The data cover 16 point defects in crystals that contain selenium. For each one the table gives the maximum shift of a host atom and outward shift of the neighbours. We calculated them with PBE, using VASP 6.6.1.

| crystal | crystal structure | defect | max. shift of a host atom (Å) | mean outward shift of neighbours (Å) |
|---|---|---|---|---|
| Cd5TeSe4 | R3m | Se vacancy (site 4 of 4), cell of 29 atoms | 0.907 | −0.27 |
| ZnCdTeSe | P3m1 | Cd vacancy, cell of 35 atoms | 0.212 | −0.19 |
| Zn4Te3Se | R3m | Zn vacancy (site 4 of 4), cell of 31 atoms | 0.222 | −0.16 |
| BiSb3Te3Se3 | – | Se vacancy (next to 1 Bi and 5 Sb), sheet, cell of 19 atoms | 0.325 | −0.10 |
| Pb2SeS | Pmmm | Se vacancy, +0.75% biaxial strain in the (100) plane, cell of 31 atoms | 0.106 | −0.10 |
| Sn4SeS7 | R3m | Se-on-Sn antisite (next to 6 S), cell of 24 atoms | 0.042 | −0.03 |
| Bi2Sb2Te5Se | – | Se-on-Te antisite (next to 1 Bi and 2 Sb), sheet, cell of 20 atoms | 0.048 | −0.03 |
| Cd6TeSe2S3 | P3m1 | Cd vacancy (site 1 of 6), cell of 35 atoms | 0.268 | −0.02 |
| Zn2Cd3HgSe6 | P3m1 | Zn vacancy (site 1 of 2), cell of 35 atoms | 0.269 | 0.00 |
| Mn2ZnSe4 | spinel | Mn-on-Zn antisite, cell of 28 atoms | 0.024 | 0.00 |
| WSe2 | – | W vacancy, sheet, cell of 35 atoms | 0.067 | 0.01 |
| WSeS | – | Se-on-S antisite, sheet, cell of 36 atoms | 0.049 | 0.01 |
| AlCuSe2 | I-42d | Al-on-Cu antisite, cell of 32 atoms | 0.067 | 0.06 |
| TeSe2 | P4_32_12 | Te-on-Se antisite, cell of 24 atoms | 0.160 | 0.06 |
| Sn2SeS3 | Imm2 | Se vacancy, cell of 23 atoms | 0.431 | 0.11 |
| Hg2SeS | P3m1 | Hg-on-Se antisite, −3% biaxial strain in the (0001) plane, cell of 36 atoms | 0.323 | 0.17 |

The largest maximum shift of a host atom belongs to the Se vacancy in Cd5TeSe4 (0.907 Å). The smallest maximum shift of a host atom belongs to the Mn-on-Zn antisite in Mn2ZnSe4 (0.024 Å). In this table, the maximum shift of a host atom says little about the outward shift of the neighbours. The Se vacancy in BiSb3Te3Se3 and the Hg-on-Se antisite in Hg2SeS are close in maximum shift of a host atom, with 0.325 Å and 0.323 Å. Still, their values of outward shift of the neighbours are far apart, −0.10 Å and 0.17 Å. 4 crystals in the table contain cadmium. Their mean maximum shift of a host atom is 0.414 Å, against 0.155 Å for the rest.